**Calculated formation energy, elastic constant C13, maximum zone-centre phonon frequency without LO shift and bulk modulus of crystals of space group I4/mmm**

We calculated the formation energy, elastic constant C13, maximum zone-centre phonon frequency without LO shift and bulk modulus for 15 crystals of space group I4/mmm using PBE in GPAW, and the results are gathered in the table.

```
crystal     formation energy (eV/atom)  C13 (GPa)  max. phonon at Γ, no LO shift (cm⁻¹)  bulk modulus (GPa)
CsRb3I2Br2                      -1.730        3.5                                 86.40                9.98
CsRb3H2Br2                      -0.961        4.1                                374.22               11.28
K2MgI4                          -1.376        8.7                                183.15               12.81
Cd3Br4F2                        -1.248       10.1                                425.79               25.52
Li2PdH4                         -0.303        8.1                               1870.52               31.58
NaYBi                           -0.589       12.5                                185.29               35.92
Sr4As2O                         -1.599       23.7                                336.50               46.59
Ga3SbS4                         -0.294       39.9                                188.88               60.46
Sc2SeO2                         -2.874       37.3                                586.75               97.65
TaAl3                           -0.318       56.5                                349.26              132.53
Sc2InN3                         -1.124      117.5                                563.10              185.86
Nb2Mo                           -0.100      134.5                                217.80              196.35
NbMo2                           -0.113      143.2                                255.04              229.57
TaMo2                           -0.166      153.4                                267.76              239.68
NbW2                            -0.067      167.3                                243.39              255.89
```

There is a general tendency for a higher elastic constant C13 to go with a higher bulk modulus. Do not expect it to hold for every pair. The trend does not hold for K2MgI4 compared with Li2PdH4. Although K2MgI4 has the higher elastic constant C13, 8.7 GPa against 8.1 GPa, its bulk modulus of 12.81 GPa is lower than the 31.58 GPa of Li2PdH4. The 3 crystals that contain niobium have a mean bulk modulus of 227.27 GPa. The others average 74.16 GPa. The bulk modulus spans a range from 9.98 GPa for CsRb3I2Br2 up to 255.89 GPa for NbW2, which mark the lowest and highest values in the set.